## Table of lattice parameter b, shear modulus and lattice parameter a for crystals of space group P1 that contain nitrogen

We calculate the lattice parameter b, shear modulus and lattice parameter a of 10 crystals of space group P1 that contain nitrogen with MACE-MPA-0+D3(BJ), using MACE, and collect the results in the table below. The calculations do not establish that each crystal can be made, and a few of them exist only on paper.

| crystal | b (Å) | shear modulus (GPa) | a (Å) |
|---|---|---|---|
| Si3GeN4O2 | 5.298 | 79.1 | 4.9245 |
| YAl2Ga2InN6 | 5.741 | 72.2 | 5.2491 |
| AlGa2In3N6 | 5.788 | 68.4 | 5.4277 |
| SiGe3N4O2 | 5.425 | 61.1 | 5.0682 |
| Y2AlGa2InN6 | 5.928 | 52.2 | 5.3338 |
| TiSi2GeN4O2 | 5.420 | 47.2 | 5.0283 |
| ZrTiSi2N4O2 | 5.500 | 44.1 | 5.2981 |
| HfSiGe2N4O2 | 5.588 | 41.7 | 5.1677 |
| SiGe2PbN4O2 | 5.597 | 35.7 | 5.1941 |
| Ti2SiGeN4O2 | 5.637 | 32.6 | 5.1599 |

For lattice parameter b, the values run between 5.298 Å for Si3GeN4O2 and 5.928 Å for Y2AlGa2InN6. The table shows a tendency for lattice parameter a and lattice parameter b to rise together. Compare ZrTiSi2N4O2 with Ti2SiGeN4O2: ZrTiSi2N4O2 has the larger lattice parameter a, 5.2981 Å against 5.1599 Å, while its lattice parameter b of 5.500 Å is smaller than the 5.637 Å of Ti2SiGeN4O2.